The following table gives calculated values of energy above the bulk, band gap and mean nearest-neighbour distance for 15 sheets that contain selenium. All calculations used r2SCAN+D3(BJ) and were run in the unnamed code.

```
crystal,form,energy above the bulk (J/m²),band gap (eV),mean nearest-neighbour distance (Å)
Ga2SeS,2 layers,0.265,2.17,2.3768
Ga2TeSe,single layer,0.258,1.74,2.4969
ScSiSe3,single layer,0.308,1.63,2.3674
Al2Se5,4 layers,0.309,1.61,2.4106
BiSe2,single layer,0.437,1.49,2.5780
In4TeSeS2,3 layers,0.239,1.26,2.5823
Bi3SbTe3Se3,single layer,0.310,1.11,2.9054
Sn3Se5S,2 layers,0.304,1.07,2.6641
Sn4Se5S3,3 layers,0.324,1.06,2.6345
Hf3Se5S,single layer,0.332,1.04,2.6238
SiSeS,2 layers,0.341,0.80,2.3681
Bi2Sb2Te5Se,2 layers,0.307,0.69,3.0248
Sb4Te3Se2S,3 layers,0.308,0.36,2.8802
HfTiSe2S2,2 layers,0.388,0.33,2.5036
Cu2Bi2SeSO2,single layer,2.112,0.00,2.3140
```

The mean nearest-neighbour distance is largest for Bi2Sb2Te5Se and smallest for Cu2Bi2SeSO2, at 3.0248 Å and 2.3140 Å respectively. Knowing the energy above the bulk of a crystal in this table says little about its mean nearest-neighbour distance. Although the energy above the bulk of Al2Se5 (0.309 J/m²) nearly equals that of Bi3SbTe3Se3 (0.310 J/m²), the mean nearest-neighbour distance differs clearly, 2.4106 Å for Al2Se5 and 2.9054 Å for Bi3SbTe3Se3.